Calculated values of net spin moment per atom and formation energy for crystals that contain titanium

The following table contains calculated net spin moment per atom and formation energy for 9 crystals that contain titanium. The calculations were done with PBEsol in VASP.

```
crystal	structure	net moment per atom (μB)	formation energy (eV/atom)
Hf2TiSe6	Immm	0.065	-0.89
Hf2TiVO8	P2	0.083	-3.17
HfTi2VO8	Imm2	0.083	-3.04
TiVSn2S8	C2/m	0.096	-0.70
HfTiNb2O8	Cmm2	0.135	-2.99
TiPbN2	P-6m2	0.247	0.07
TiV2WO8	P2	0.333	-2.51
Ti3Nb2Cr3N8	Pm	0.377	-1.24
SrEuTi2O6	P4/mmm	0.681	-3.30
```

I could not identify a clear trend linking the formation energies to the net spin moments per atom in this set. I obtain the highest formation energy for TiPbN2, with 0.07 eV/atom, and the lowest for SrEuTi2O6, with −3.30 eV/atom.